### Calculated maximum shift of a host atom, maximum gap near the Fermi level and defect formation energy of point defects in crystals that contain antimony

All entries in the table below, the maximum shift of a host atom, maximum gap near the Fermi level and defect formation energy of 12 point defects in crystals that contain antimony, are results of calculations with LDA performed in CP2K 2026.2.

| crystal | crystal structure | defect | max. shift of a host atom (Å) | max. gap near the Fermi level (eV) | defect formation energy (eV) |
|---|---|---|---|---|---|
| GeBiSbTe4 | R3m | Sb-on-Bi antisite, cell of 28 atoms | 0.087 | 0.2 | 0.17 |
| ScGe2SbTe5 | P3m1 | Sb-on-Ge antisite (site 2 of 2), cell of 36 atoms | 0.150 | 0.3 | 0.65 |
| GeSb2Te4 | R3m | Ge vacancy, cell of 27 atoms | 0.229 | 0.3 | 0.92 |
| AlGaSbP | R3m | Ga-on-Al antisite, cell of 28 atoms | 0.015 | 0.3 | 0.38 |
| BiSbTe2Se | P1 | Se vacancy (next to 2 Bi and 1 Sb), cell of 29 atoms | 0.343 | 0.3 | 1.47 |
| AlIn2SbP2 | Imm2 | In-on-Al antisite, cell of 30 atoms | 0.155 | 0.3 | 0.47 |
| Bi3SbTe6 | – | Te vacancy (site 5 of 6), sheet, cell of 19 atoms | 0.160 | 0.4 | 1.33 |
| BiSbSe3 | – | Se vacancy (next to 3 Bi and 3 Sb), sheet, cell of 34 atoms | 0.233 | 0.6 | 1.79 |
| BiSb3Se6 | – | Bi-on-Sb antisite (site 1 of 3), sheet, cell of 20 atoms | 0.078 | 0.6 | -0.23 |
| Al2SbAs | P-4m2 | Sb-on-As antisite, cell of 32 atoms | 0.143 | 0.9 | 0.53 |
| AlSb | zinc blende | Al interstitial, cell of 33 atoms | 0.104 | 0.9 | 2.83 |
| CdSbS2Br | C2/m | Br vacancy, cell of 29 atoms | 0.285 | 1.4 | 2.98 |

The maximum shift of a host atom is largest for the Se vacancy in BiSbTe2Se (0.343 Å) and smallest for the Ga-on-Al antisite in AlGaSbP (0.015 Å). The defect formation energy and the maximum shift of a host atom broadly go together: where the defect formation energy is higher, the maximum shift of a host atom is usually larger as well. One exception is the Al interstitial in AlSb: its defect formation energy of 2.83 eV is higher than that of the Ge vacancy in GeSb2Te4 (0.92 eV), but its maximum shift of a host atom, 0.104 Å, is smaller than the 0.229 Å of the Ge vacancy in GeSb2Te4. Averaged over the 4 crystals that contain aluminium, the maximum shift of a host atom is 0.104 Å, compared with 0.196 Å for the remaining ones. The defects are neutral, and their energies refer to atoms exchanged with the pure elements.